Below are the minimum optical phonon frequency, elastic constant C13 and elastic constant C44 of 17 crystals of space group I4/mmm. Each value was computed with PBE in VASP.

| crystal | min. optical phonon at Γ (cm⁻¹) | C13 (GPa) | C44 (GPa) |
|---|---|---|---|
| CsRb3I2Br2 | 26 | 3.52 | 3.3 |
| Na4BrCl3 | 71 | 11.46 | 11.5 |
| NaLi2F3 | −88 | 33.52 | 27.6 |
| ZrAl3 | 126 | 44.14 | 83.1 |
| Ba2SnO4 | 84 | 62.72 | 43.0 |
| Ba2HfO4 | 83 | 63.19 | 46.2 |
| Ba2ZrO4 | 78 | 64.04 | 45.7 |
| Al2Pt | 147 | 85.51 | 92.1 |
| Hf3BC2 | 123 | 92.65 | 131.0 |
| Zr3CN2 | 171 | 108.15 | 147.0 |
| Sc4InN5 | 110 | 112.15 | 143.2 |
| Ta2NbC3 | 132 | 118.60 | 168.7 |
| CoCu2 | 141 | 124.62 | 88.2 |
| Fe2Ni | 161 | 131.48 | 82.8 |
| Ni2RuSi6 | 115 | 143.37 | 73.1 |
| Al2CoNi | 171 | 148.38 | 126.6 |
| FeCo4 | 112 | 164.65 | 114.5 |

The mean minimum optical phonon frequency is 149 cm⁻¹ for the 3 crystals that contain nickel and 94 cm⁻¹ for all others. As a rule, a higher elastic constant C44 goes with a higher minimum optical phonon frequency, though not in every case. Compare Sc4InN5 (elastic constant C44 143.2 GPa, minimum optical phonon frequency 110 cm⁻¹) with Fe2Ni (elastic constant C44 82.8 GPa, minimum optical phonon frequency 161 cm⁻¹). The elastic constant C44 is higher for Sc4InN5, but the minimum optical phonon frequency is lower, contrary to the tendency. A negative value in the phonon table is an imaginary frequency. It follows that the structure is not stable in the form considered.